For this exercise we take 17 silicon vacancies and tabulate their maximum shift of a host atom and outward shift of the neighbours, values that were calculated with MACE-MPA-0+D3(BJ) using MACE.

```
crystal     crystal structure                                             defect  max. shift of a host atom (Å)  mean outward shift of neighbours (Å)
Si3H                        –  Si vacancy (site 2 of 3), sheet, cell of 31 atoms                           1.74                                 -0.57
SiS2                     Ibam                       Si vacancy, cell of 35 atoms                           0.89                                 -0.46
ZrSiC2                    R3m                       Si vacancy, cell of 27 atoms                           0.74                                  0.64
YTaSi2O8                I-4m2         Si vacancy (site 1 of 2), cell of 35 atoms                           0.59                                 -0.24
HfSiO4                   Cmmm                       Si vacancy, cell of 23 atoms                           0.45                                  0.29
Si2CO6                     C2                       Si vacancy, cell of 35 atoms                           0.39                                 -0.08
Mg2SiO4                  Pbam                       Si vacancy, cell of 27 atoms                           0.27                                  0.23
In2Si2O7                 C2/m                       Si vacancy, cell of 32 atoms                           0.26                                 -0.05
Zn4Si3GeN8                 P1         Si vacancy (site 2 of 3), cell of 31 atoms                           0.25                                  0.19
SiO2                 I4_1/amd                       Si vacancy, cell of 29 atoms                           0.22                                  0.11
SiC                    P6_3mc         Si vacancy (site 2 of 2), cell of 31 atoms                           0.18                                  0.14
SrCaSi                   Pnma                       Si vacancy, cell of 23 atoms                           0.17                                  0.04
Si3N4                  P6_3/m                       Si vacancy, cell of 27 atoms                           0.13                                  0.09
SiGeO4                P-42_1m                       Si vacancy, cell of 23 atoms                           0.13                                  0.08
Si5SnC6                  P3m1         Si vacancy (site 1 of 5), cell of 47 atoms                           0.13                                  0.13
Si3GeO8                  Cmmm         Si vacancy (site 2 of 2), cell of 23 atoms                           0.11                                  0.09
Ti2Pt2SiGe                R3m                       Si vacancy, cell of 23 atoms                           0.03                                  0.03
```

Sorting the crystals by outward shift of the neighbours leaves the maximum shift of a host atom scattered, so within this table the two are not clearly related. Of all the crystals in the table, the Si vacancy in Si3H has the largest maximum shift of a host atom, 1.74 Å, and the Si vacancy in Ti2Pt2SiGe the smallest, 0.03 Å.